# Density and volume per atom of crystals of space group P4/nmm

The entries in the table are the density and volume per atom of 12 crystals of space group P4/nmm, computed with CHGNet 0.3.0 in the chgnet package. The mean atomic mass is simply obtained from the formula, whereas the other values come from the calculations.

```
crystal     density (g/cm³)  mean atomic mass (u)  volume per atom (Å³)
HfPbN2               10.213                103.43                16.817
KMnBi                 5.075                101.01                33.046
SrMnSn                5.109                 87.09                28.308
ZrPbN2                7.980                 81.61                16.981
TiAg                  7.356                 77.87                17.579
CeCoSi                6.944                 75.71                18.106
SrCuTeF               5.720                 74.44                21.612
TiPbN2                7.965                 70.77                14.754
LaCoPO                6.133                 61.20                16.570
BaSrHfTiO6            6.652                 54.73                13.662
LiNdSO                4.889                 49.81                16.916
TaVO5                 5.370                 44.56                13.777
```

Of the crystals listed, KMnBi has the largest volume per atom, 33.046 Å³, and BaSrHfTiO6 the smallest, 13.662 Å³. As a rule, though not always, a crystal with a higher mean atomic mass also has a larger volume per atom. HfPbN2 and SrCuTeF show that the rule can fail. The mean atomic mass is higher for HfPbN2 (103.43 u) than for SrCuTeF (74.44 u), whereas the volume per atom is smaller for HfPbN2 (16.817 Å³) than for SrCuTeF (21.612 Å³). Down one group of the periodic table, the volume per atom changes direction along the way: TiPbN2 14.754 Å³, ZrPbN2 16.981 Å³, HfPbN2 16.817 Å³.